Calculations with RPBE in SIESTA gave elastic constant C12, mean nearest-neighbour distance and shear modulus for 7 crystals that contain tin. The table collects the results.

| crystal | C12 (GPa) | mean nearest-neighbour distance (Å) | shear modulus (GPa) |
|---|---|---|---|
| SnC (zinc blende) | 73.30 | 2.2321 | 80.15 |
| ZrSnO3 (cubic perovskite) | 86.85 | 2.2741 | 71.77 |
| SiGe2Sn (P-4m2) | 17.95 | 2.5581 | 37.22 |
| NbGe2Sn (P-4m2) | 47.33 | 2.6310 | 6.25 |
| MgSnAs2 (R3m) | 35.02 | 2.6577 | 17.44 |
| GeSn (zinc blende) | 28.17 | 2.7381 | 28.49 |
| Ge2SnPb (P-4m2) | 15.16 | 2.7760 | 21.60 |

In most pairs of crystals, the one with the larger mean nearest-neighbour distance has the lower shear modulus. Compare GeSn with NbGe2Sn. The mean nearest-neighbour distance of GeSn is larger: 2.7381 Å against 2.6310 Å. The shear modulus of GeSn is higher: 28.49 GPa against 6.25 GPa. Averaged over the 4 crystals that contain germanium, the shear modulus is 23.39 GPa. Averaged over the others, it is 56.45 GPa.